# Crystals of the Cu3Au type: lattice parameter a and density

The table lists the lattice parameter a and density of 10 crystals of the Cu3Au type. All values were calculated with MS2 in VASP 6.6.1.

| crystal | a (Å) | density (g/cm³) |
|---|---|---|
| Ti3Sn | 4.13 | 6.2 |
| Nb3Si | 4.05 | 7.7 |
| Ni3Si | 3.45 | 8.2 |
| MnNi3 | 3.52 | 8.8 |
| Ni3Ge | 3.52 | 9.5 |
| TaCo3 | 3.59 | 12.9 |
| Cu3Pt | 3.65 | 13.1 |
| CrIr3 | 3.78 | 19.4 |
| Ir3Mo | 3.85 | 19.6 |
| Ir3W | 3.84 | 22.2 |

The density does not follow the lattice parameter a in any clear way in these data.